We calculated the densities of states near the Fermi level of 18 crystals of three elements with LDA (VWN), using FLEUR MaX-R8.1. The results are listed below. The geometries used here come from earlier relaxations with PBE+D3(BJ). The mean atomic mass was obtained from the formula and is not an output of the runs.

```
crystal   structure  DOS within 0.2 eV of the Fermi level (states/eV per atom)  mean atomic mass (u)
TiMoS4           Pm                                                      0.585                 45.34
NbSnS4        P-6m2                                                      0.549                 56.64
NbWS4         P-6m2                                                      0.424                 67.50
ReMoS4           Cm                                                      0.437                 68.40
IrWO4         P-6m2                                                      0.947                 73.34
ScNbSe4       P-6m2                                                      1.031                 75.62
PdAsSe         Immm                                                      0.555                 86.77
TiTaSe4       P-6m2                                                      0.662                 90.78
LuNbSe4       P-6m2                                                      1.068                 97.29
ReMoSe4       P-6m2                                                      0.554                 99.67
PtMoSe4       P-6m2                                                      0.527                101.15
Zn2BiBr         R3m                                                      0.172                104.91
HgBiO2         P4mm                                                      1.016                110.39
ReWSe4        P-6m2                                                      0.557                114.32
NiSbTe4        P2/m                                                      0.596                115.14
Pt3TeSe5       P3m1                                                      0.303                123.08
HfTeSe         P3m1                                                      0.244                128.35
ReMoTe4       P-6m2                                                      0.641                132.09
```

The density of states near the Fermi level ranges from 0.172 states/eV per atom for Zn2BiBr to 1.068 states/eV per atom for LuNbSe4. Sorting the rows by mean atomic mass leaves the density of states near the Fermi level without any recognisable pattern.